**Crystals that contain nickel compared by density, Fermi velocity and mean nearest-neighbour distance**

For 6 crystals that contain nickel, the density, Fermi velocity and mean nearest-neighbour distance were calculated with MS-PBEl using VASP, and the results are collected below. The mean atomic mass needs no calculation, since the formula alone fixes it.

```json
[
  {"crystal": "InNi3", "structure": "I4/mmm", "density (g/cm³)": 9.59, "mean Fermi velocity (×10⁵ m/s)": 1.756, "mean atomic mass (u)": 72.72, "mean nearest-neighbour distance (Å)": 2.58},
  {"crystal": "Ni3Ge", "structure": "Cu3Au type", "density (g/cm³)": 9.40, "mean Fermi velocity (×10⁵ m/s)": 1.571, "mean atomic mass (u)": 62.18, "mean nearest-neighbour distance (Å)": 2.50},
  {"crystal": "Ni3Si", "structure": "Cu3Au type", "density (g/cm³)": 8.17, "mean Fermi velocity (×10⁵ m/s)": 1.621, "mean atomic mass (u)": 51.04, "mean nearest-neighbour distance (Å)": 2.45},
  {"crystal": "CoNiO2", "structure": "R-3m", "density (g/cm³)": 6.46, "mean Fermi velocity (×10⁵ m/s)": 3.963, "mean atomic mass (u)": 37.41, "mean nearest-neighbour distance (Å)": 1.85},
  {"crystal": "CoNiSe2", "structure": "R-3m", "density (g/cm³)": 6.28, "mean Fermi velocity (×10⁵ m/s)": 2.209, "mean atomic mass (u)": 68.89, "mean nearest-neighbour distance (Å)": 2.30},
  {"crystal": "AlNi", "structure": "CsCl type", "density (g/cm³)": 6.00, "mean Fermi velocity (×10⁵ m/s)": 7.022, "mean atomic mass (u)": 42.84, "mean nearest-neighbour distance (Å)": 2.49}
]
```

The density mostly falls as the Fermi velocity rises. InNi3 and Ni3Ge go against this: InNi3 has a Fermi velocity of 1.756 ×10⁵ m/s and Ni3Ge one of 1.571 ×10⁵ m/s, but the density is 9.59 g/cm³ for InNi3 and 9.40 g/cm³ for Ni3Ge, so that of InNi3 is higher. AlNi has the highest Fermi velocity in the table, at 7.022 ×10⁵ m/s, and Ni3Ge the lowest, at 1.571 ×10⁵ m/s.